**Films that contain nickel, with mean nearest-neighbour distance and density of states near the Fermi level**

Given below are mean nearest-neighbour distance and density of states near the Fermi level of 6 films that contain nickel, as calculated with revPBE using SIESTA 5.4.2.

```
crystal,crystal structure,film,mean nearest-neighbour distance (Å),DOS within 0.2 eV of the Fermi level (states/eV per atom)
NiSi(001),–,"11 Å, Ni at the surface",2.298,0.39
Ni3PdSi4(001),–,"11 Å, Pd at the surface",2.316,0.36
Ni3PtSi4(001),–,"11 Å, Pt at the surface",2.318,0.37
HfNi2Si2(100),I4/mmm,5.6 Å,2.365,0.77
AlNi(110),CsCl type,12.3 Å,2.487,0.51
TiZn2Ni2Au(110),P4mm,8.4 Å,2.518,0.71
```

Where the mean nearest-neighbour distance is larger, the density of states near the Fermi level is usually higher as well. Compare Ni3PdSi4(001) (mean nearest-neighbour distance 2.316 Å, density of states near the Fermi level 0.36 states/eV per atom) with NiSi(001) (mean nearest-neighbour distance 2.298 Å, density of states near the Fermi level 0.39 states/eV per atom). Ni3PdSi4(001) has the larger mean nearest-neighbour distance, yet the lower density of states near the Fermi level. At 0.77 states/eV per atom, the density of states near the Fermi level of HfNi2Si2(100) is the highest in the table. The lowest is that of Ni3PdSi4(001), at 0.36 states/eV per atom.